### Computed effective hole mass, mean nearest-neighbour distance and effective electron mass for crystals that contain silicon

The effective hole mass, mean nearest-neighbour distance and effective electron mass of 9 crystals that contain silicon were computed at the LDA level with CP2K 2026.2. The table below gives the results.

```
crystal         structure  hole mass (mₑ)  mean nearest-neighbour distance (Å)  electron mass (mₑ)
Si2Ge                P3m1            0.18                                 2.35                 0.3
MgCu2SiSe2S2         Fmm2            0.42                                 2.25                 0.2
SiC           zinc blende            0.52                                 1.87                 0.3
Si5PbC6              P3m1            0.61                                 1.88                 0.4
Si3Ge3N8             R-3m            0.66                                 1.82                 0.3
Mg2SiGeN4              Pc            1.42                                 1.84                 0.3
Mg2SiGeN4            P2_1            1.46                                 1.84                 0.3
SiGeSn6O16           Immm            1.56                                 1.92                 0.2
Si3SnO8              P3m1            1.86                                 1.62                 0.8
```

The mean nearest-neighbour distance mostly fell as the effective hole mass rose across the table. SiGeSn6O16 (effective hole mass 1.56 mₑ, mean nearest-neighbour distance 1.92 Å) and Si3Ge3N8 (effective hole mass 0.66 mₑ, mean nearest-neighbour distance 1.82 Å) did not fit: the crystal with the larger effective hole mass had the larger mean nearest-neighbour distance. The mean nearest-neighbour distance was largest for Si2Ge, with 2.35 Å, and smallest for Si3SnO8, with 1.62 Å.